# Results for crystals of space group Pm: lattice parameter a and effective electron mass

We ran r2SCAN+D3(BJ) calculations in GPAW for 12 crystals of space group Pm, and the table shows the resulting lattice parameter a and effective electron mass.

| crystal | a (Å) | electron mass (mₑ) |
|---|---|---|
| Ga2In6Te3Se5 | 7.037 | 0.12 |
| GaIn3Te4 | 7.353 | 0.13 |
| AlGa2In5Te3Se5 | 6.991 | 0.15 |
| ZrPtSe2S2 | 5.933 | 0.39 |
| W4TeSe3S4 | 5.629 | 0.44 |
| GeSnSe2S2 | 6.024 | 0.46 |
| Hf2Se3S | 6.115 | 0.50 |
| Al5Ga3Te3Se3S2 | 6.626 | 0.50 |
| Be4IBr6Cl | 5.587 | 0.54 |
| W3MoTe4S4 | 5.905 | 0.55 |
| Al7GaTe3Se3S2 | 6.616 | 0.58 |
| Mo2SeS3 | 5.545 | 0.70 |

The lattice parameter a mostly runs against the effective electron mass: when the effective electron mass is larger, the lattice parameter a is usually smaller. The trend does not hold for Al7GaTe3Se3S2 and W4TeSe3S4. Al7GaTe3Se3S2 has a larger effective electron mass than W4TeSe3S4 (0.58 mₑ and 0.44 mₑ). Its lattice parameter a of 6.616 Å is still larger than the 5.629 Å of W4TeSe3S4. If you sort by lattice parameter a, GaIn3Te4 comes out on top with 7.353 Å, while Mo2SeS3 sits at the bottom with 5.545 Å. The 3 crystals that contain indium have a mean lattice parameter a of 7.127 Å. The others average 5.998 Å.